Computed band gaps for crystals that contain tellurium

The table lists the band gaps of 9 crystals that contain tellurium, calculated with r2SCAN+rVV10 in VASP. The structures used here were obtained from an earlier relaxation with r2SCAN. Unlike the other columns, the mean atomic mass comes directly from the formula, not from the calculations.

\begin{tabular}{lrrr}
\hline
crystal & structure & band gap (eV) & mean atomic mass (u) \\
\hline
In2GeTe4 & I-4m2 & 0.00 & 116.10 \\
Cd2TeSe & P3m1 & 0.61 & 107.85 \\
HgPb2Te2Se & I4mm & 0.00 & 158.19 \\
CdPbTeSe & R3m & 0.34 & 131.55 \\
PbTe & rock salt & 1.06 & 167.40 \\
ZnTe & P6\_422 & 0.97 & 96.49 \\
Sc6VTe2 & P-62m & 0.00 & 63.99 \\
HfGeTe4 & Cmc2\_1 & 0.59 & 126.92 \\
Sn4PbTe5 & I4/mmm & 0.28 & 132.00 \\
\hline
\end{tabular}

The mean atomic mass varies without a discernible dependence on the band gap.